Table of maximum atomic spin moment and formation energy for crystals that contain indium

The table lists the maximum atomic spin moment and formation energy of 17 crystals that contain indium, calculated with PBEsol in VASP. Note on the mass column: these values follow from the formulas and are not calculated results. Some of these crystals exist only on paper, and calculations like these do not show which of them can be made.

```
crystal             max. spin moment of an atom (μB)  mean atomic mass (u)  formation energy (eV/atom)
In2Fe3Mo3 (R-3m)                               2.091                  85.6                      0.3103
InNi4 (P-6m2)                                  0.680                  69.9                      0.2779
InCo2Ni (Cmmm)                                 1.169                  72.8                      0.2527
Mn3In2Co3 (P-4m2)                              3.192                  71.4                      0.2013
MnInFeCo (F-43m)                               2.610                  71.1                      0.1926
InCo3NiCu3 (P-6m2)                             1.433                  67.6                      0.1630
InFeCo2 (Heusler)                              2.795                  72.1                      0.0644
InFe3Co3Ir (Pmmm)                              2.854                  81.4                      0.0520
In4CoAg6Au (Cm)                                1.078                 113.5                      0.0113
Cr4InAuTe8 (F-43m)                             2.971                 110.0                     -0.1475
MnIn2AgSe3S (Cm)                               3.895                  82.7                     -0.3389
InCo3BiS2 (R-3m)                               0.289                  80.7                     -0.3457
MnIn2AgSeS3 (Cm)                               3.849                  70.9                     -0.3801
In2NiF4 (I4/mmm)                               1.684                  52.0                     -1.5753
CrInO3 (Pnma)                                  2.777                  43.0                     -1.7974
La2InRuO6 (I4/m)                               0.745                  59.0                     -2.3206
Sr2MnInO5F (Pmmm)                              2.698                  44.4                     -2.3233
```

Sorting the crystals by mean atomic mass leaves the maximum atomic spin moment without any clear order, so the two appear unrelated in this set. If we take only the 5 crystals that contain manganese, the mean maximum atomic spin moment is 3.249 μB. The crystals outside this group give a mean of 1.714 μB. Although InFe3Co3Ir and InCo3BiS2 are nearly equal in mean atomic mass, 81.4 u against 80.7 u, they differ clearly in maximum atomic spin moment, 2.854 μB against 0.289 μB.